Crystals of space group P2/m: mean nearest-neighbour distance and density of states near the Fermi level

The table below gives the mean nearest-neighbour distance and density of states near the Fermi level of 8 crystals of space group P2/m, as calculated with PBE in SIESTA. It should be understood that the mean atomic mass follows from the formula and is not a calculated result.

| crystal | mean atomic mass (u) | mean nearest-neighbour distance (Å) | DOS within 0.2 eV of the Fermi level (states/eV per atom) |
|---|---|---|---|
| Al3Pt | 69 | 2.59 | 0.295 |
| CoRhRu2 | 91 | 2.65 | 1.268 |
| FeCoNiPt | 92 | 2.58 | 0.866 |
| Co2NiPbO4 | 56 | 1.97 | 0.426 |
| YNbMo2 | 93 | 2.77 | 1.039 |
| HfCrMo2 | 106 | 2.68 | 0.899 |
| HfTiTaNbN4 | 70 | 2.20 | 0.396 |
| Co2PtPbO4 | 73 | 2.00 | 0.315 |

The mean nearest-neighbour distance ranges from 1.97 Å for Co2NiPbO4 to 2.77 Å for YNbMo2. Taken as a whole, the table shows a higher mean atomic mass for crystals whose mean nearest-neighbour distance is larger. Compare Al3Pt and Co2PtPbO4: the mean nearest-neighbour distance is larger for Al3Pt (2.59 Å against 2.00 Å), whereas the mean atomic mass of Al3Pt is lower (69 u against 73 u). This does not follow the tendency. A similar mean nearest-neighbour distance, 2.59 Å for Al3Pt and 2.58 Å for FeCoNiPt, is accompanied here by a distinct difference in mean atomic mass, 69 u as compared with 92 u.